For 21 crystals that contain copper we calculated the volume per atom and density with SCAN, using VASP 6.6.1. The results are collected in the table below. The mean atomic mass is listed for reference only. It is taken from the formula and was not calculated.

| crystal | mean atomic mass (u) | volume per atom (Å³) | density (g/cm³) |
|---|---|---|---|
| MgCu2SnTe4 (I-4) | 97.56 | 29.51 | 5.49 |
| AlGaCuAgTe4 (I-4) | 97.32 | 28.49 | 5.67 |
| NaCdCuTe2 (P-4m2) | 90.83 | 28.08 | 5.37 |
| TlCuSe2 (I-42d) | 106.47 | 25.37 | 6.97 |
| InCuSe2 (P-4m2) | 84.08 | 24.37 | 5.73 |
| TlCu2Te2 (I4/mmm) | 117.33 | 24.36 | 8.00 |
| CuSn4 (Ccce) | 107.68 | 23.79 | 7.52 |
| NbCu3Se4 (P-43m) | 74.93 | 22.27 | 5.59 |
| LiZr4CuSb6 (I-42m) | 97.16 | 22.14 | 7.29 |
| YCu (CsCl type) | 76.23 | 20.46 | 6.19 |
| InCuAg2 (P3m1) | 98.53 | 17.12 | 9.56 |
| InCu2Ag (P-3m1) | 87.45 | 15.86 | 9.16 |
| AlCuPt (Fmmm) | 95.20 | 15.39 | 10.27 |
| Li2CuSb (Heusler) | 49.80 | 15.36 | 5.38 |
| CuAu2 (I4/mmm) | 152.50 | 15.17 | 16.69 |
| InCuO2 (P6_3/mmc) | 52.59 | 13.67 | 6.39 |
| AlCuRh (Fmmm) | 64.48 | 13.40 | 7.99 |
| KCu4O3 (P4/mmm) | 42.66 | 13.33 | 5.31 |
| Hf2InCuO6 (P4/mmm) | 63.13 | 12.88 | 8.14 |
| AlCu (CsCl type) | 45.26 | 12.65 | 5.94 |
| TiAlCoCu (P4mm) | 49.33 | 12.59 | 6.51 |

In most rows, a higher mean atomic mass is paired with a larger volume per atom. Treat this as a tendency, not a rule. When CuAu2 and InCuSe2 are compared, the tendency is reversed: CuAu2 has the higher mean atomic mass, 152.50 u against 84.08 u, yet its volume per atom is smaller, 15.17 Å³ against 24.37 Å³.